Sheets that contain antimony: calculated work function, mean nearest-neighbour distance, layer spacing and energy above the bulk

The following table gives the work function, mean nearest-neighbour distance, layer spacing and energy above the bulk for 9 sheets that contain antimony. These values come from PBE+D3(BJ) calculations carried out in VASP 6.6.1.

\begin{tabular}{lrrrrr}
\hline
crystal & form & work function (eV) & mean nearest-neighbour distance (Å) & layer spacing (Å) & energy above the bulk (J/m²) \\
\hline
SbP2 & 2 layers & 4.14 & 2.373 & 3.75 & 0.901 \\
VSbSe4 & 2 layers & 5.30 & 2.515 & 5.69 & 0.495 \\
NbSbSe4 & 3 layers & 5.28 & 2.608 & 5.85 & 0.459 \\
TaSbSe4 & 2 layers & 5.36 & 2.619 & 6.20 & 0.457 \\
Cu2Sb2Se5 & 2 layers & 4.87 & 2.660 & 15.09 & 0.459 \\
InSbSe3 & 2 layers & 5.36 & 2.771 & 9.28 & 0.409 \\
AlSb & 2 layers & 4.08 & 2.795 & 9.24 & 0.710 \\
NbSbTe4 & 2 layers & 4.37 & 2.880 & 7.27 & 0.545 \\
InSb & 2 layers & 4.62 & 2.973 & 4.93 & 0.862 \\
\hline
\end{tabular}

Crystals with a higher energy above the bulk tend to have a smaller work function. VSbSe4 departs from this trend. Its energy above the bulk is higher than that of Cu2Sb2Se5 (0.495 J/m² against 0.459 J/m²), yet its work function is larger (5.30 eV against 4.87 eV). Crystals that contain selenium, 5 in number, have a mean work function of 5.23 eV, whereas the others have one of 4.30 eV.